### Table of density, lattice parameter b, band gap and lattice parameter c for crystals of space group Cmc2_1 that contain fluorine

We computed the density, lattice parameter b, band gap and lattice parameter c of 6 crystals of space group Cmc2_1 that contain fluorine with PBE in VASP 6.6.1. The values are listed below.

| crystal | density (g/cm³) | b (Å) | band gap (eV) | c (Å) |
|---|---|---|---|---|
| BaMnF4 | 4.494 | 15.3923 | 1.954 | 6.0437 |
| BaCuF4 | 5.033 | 14.6529 | 0.000 | 5.8060 |
| SrMgF4 | 3.741 | 14.7382 | 6.696 | 5.6971 |
| LaTaN2F2 | 7.123 | 15.0807 | 2.341 | 6.1945 |
| CaMgF4 | 3.004 | 14.7831 | 6.658 | 5.4443 |
| BaZnF4 | 4.930 | 14.9308 | 4.531 | 5.9488 |

In most cases, a larger lattice parameter c goes together with a larger lattice parameter b. BaCuF4 is an exception to this trend: its lattice parameter c is larger than that of CaMgF4 (5.8060 Å against 5.4443 Å), yet its lattice parameter b is smaller (14.6529 Å against 14.7831 Å).

Since PBE usually gives slightly larger volumes than measured, the densities it gives are slightly too low.